Calculation of band gap, ionisation energy and electron affinity for films that contain fluorine

The table lists the band gap, ionisation energy and electron affinity of 7 films that contain fluorine, as calculated at the LDA level with VASP. The geometries used were obtained from a preceding relaxation with PBE.

| crystal | crystal structure | film | band gap (eV) | ionisation energy (eV) | electron affinity (eV) |
|---|---|---|---|---|---|
| K2SiF6(110) | – | 12 Å, F at the surface | 6.6 | 8.6 | 1.98 |
| BaF2(111) | fluorite | 7.2 Å | 6.0 | 7.5 | 1.51 |
| BaClF(100) | P4/nmm | 11.1 Å | 4.9 | 6.4 | 1.46 |
| SrF2(311) | fluorite | 5.3 Å | 4.9 | 6.5 | 1.64 |
| KCaCO3F(11-20) | P-6m2 | 5.2 Å | 3.9 | 5.9 | 2.03 |
| AgHF2(10-10) | R-3m | 8.9 Å | 0.8 | 6.7 | 5.97 |
| Pb2PF(11-20) | R-3m | 8.3 Å | 0.3 | 4.3 | 3.97 |

The largest electron affinity in the table is found for AgHF2(10-10) (5.97 eV), and the smallest for BaClF(100) (1.46 eV). Crystals with a larger electron affinity tend to have a smaller band gap. Not every pair fits. For K2SiF6(110) the electron affinity is 1.98 eV and the band gap is 6.6 eV. For BaClF(100) they are 1.46 eV and 4.9 eV. The band gap of K2SiF6(110) is larger, although its electron affinity is larger.